Computed electron affinity and minimum direct gap, films that contain copper

The table lists the electron affinity and minimum direct gap of 12 films that contain copper, calculated with PBEsol in the unnamed code.

| crystal | crystal structure | film | electron affinity (eV) | minimum direct gap (eV) |
|---|---|---|---|---|
| CuScO2(11-20) | P6_3/mmc | 8.0 Å | 2.076 | 2.154 |
| CuAgI2(11-20) | P3m1 | 4.3 Å | 2.939 | 2.124 |
| Ba2Cu2O3(100) | – | 13 Å, Ba at the surface | 1.724 | 1.881 |
| BaSrCu2O3(100) | – | 13 Å, Sr at the surface | 2.266 | 1.775 |
| Cu2SiS3(110) | Cmc2_1 | 16.3 Å | 4.318 | 1.366 |
| InCuSe2(11-20) | R3m | 4.1 Å | 4.040 | 1.280 |
| InCuO2(11-20) | P3m1 | 3.4 Å | 4.218 | 0.987 |
| GaCuSe2(110) | I-42d | 5.9 Å | 4.755 | 0.878 |
| InCu3O2(0001) | R-3m | 6.5 Å | 3.892 | 0.870 |
| AlInCu2O4(10-10) | P-3m1 | 13.3 Å | 4.508 | 0.785 |
| Cu2SiSe3(010) | Cc | 17.4 Å | 4.811 | 0.698 |
| CuBiS2(100) | Pnma | 12.3 Å | 4.203 | 0.584 |

Crystals with larger minimum direct gaps mostly have smaller electron affinities. Cu2SiS3(110) and InCu3O2(0001) go against this. Cu2SiS3(110) has the larger minimum direct gap (1.366 eV against 0.870 eV), yet its electron affinity, 4.318 eV, is larger than that of InCu3O2(0001), 3.892 eV. CuScO2(11-20) and CuBiS2(100) mark the two ends of the range in minimum direct gap, with 2.154 eV and 0.584 eV.